Films with (110) faces compared by net spin moment per atom and mean nearest-neighbour distance

With PBEsol in GPAW, we calculate the net spin moment per atom and mean nearest-neighbour distance of 10 films with (110) faces and list them below.

| crystal | crystal structure | film | net moment per atom (μB) | mean nearest-neighbour distance (Å) |
|---|---|---|---|---|
| CoPt(110) | P4/mmm | 11.3 Å | 1.13 | 2.56 |
| Mn2ZnAl(110) | P4/mmm | 7.7 Å | 1.30 | 2.55 |
| FeRh(110) | – | 10 Å, Fe at the surface | 2.10 | 2.54 |
| FeNi(110) | P4/mmm | 10.5 Å | 1.68 | 2.45 |
| Fe5Ru2(110) | – | 14 Å, Ru at the surface | 1.62 | 2.42 |
| Mn3Ge(110) | Fm-3m | 8.0 Å | 0.91 | 2.42 |
| Co3Pd(110) | Pmmm | 8.3 Å | 1.42 | 2.41 |
| Ni(110) | fcc | 14.7 Å | 0.65 | 2.41 |
| FeCo(110) | CsCl type | 4.0 Å | 2.27 | 2.35 |
| Mg2ZnFeO4(110) | – | 8 Å, Fe at the surface | 0.49 | 2.11 |

We find the largest net spin moment per atom for FeCo(110), at 2.27 μB, and the smallest net spin moment per atom for Mg2ZnFeO4(110), at 0.49 μB. Knowing the net spin moment per atom of a crystal in this table tells us little about its mean nearest-neighbour distance. The mean net spin moment per atom comes to 1.63 μB for the 5 crystals that contain iron, against 1.08 μB for the rest.